Calculated band gap, density and lattice parameter a for crystals of space group P-4m2

The table below lists the band gap, density and lattice parameter a of 11 crystals of space group P-4m2, all calculated with MS2 in VASP 6.6.1.

| crystal | band gap (eV) | density (g/cm³) | a (Å) |
|---|---|---|---|
| GaAlP2 | 2.0 | 3.2 | 3.8693 |
| Cd2SeS | 1.1 | 5.2 | 4.2451 |
| ZnCdTe2 | 1.2 | 5.8 | 4.4458 |
| Zn2SeS | 2.0 | 4.8 | 3.8893 |
| HgPbSe2 | 0.3 | 6.9 | 4.5463 |
| CdZnS2 | 1.8 | 4.5 | 3.9509 |
| Mg2SeS | 3.5 | 2.7 | 4.0962 |
| Hg2SeS | 0.0 | 7.7 | 4.2727 |
| Hf3NbO8 | 0.0 | 9.7 | 3.5598 |
| GaAlSb2 | 0.7 | 4.9 | 4.3517 |
| Si3Sn | 0.6 | 3.6 | 4.0244 |

Look at Zn2SeS 2.0 eV, Cd2SeS 1.1 eV, Hg2SeS 0.0 eV, where just one element goes down the periodic table within its group. The band gap decreases throughout. There is a tendency for a higher density to go with a smaller band gap. It is a tendency, not a strict rule. The tendency does not hold for ZnCdTe2 and Si3Sn. Although ZnCdTe2 has a higher density (5.8 g/cm³ against 3.6 g/cm³), its band gap (1.2 eV) is larger than that of Si3Sn (0.6 eV).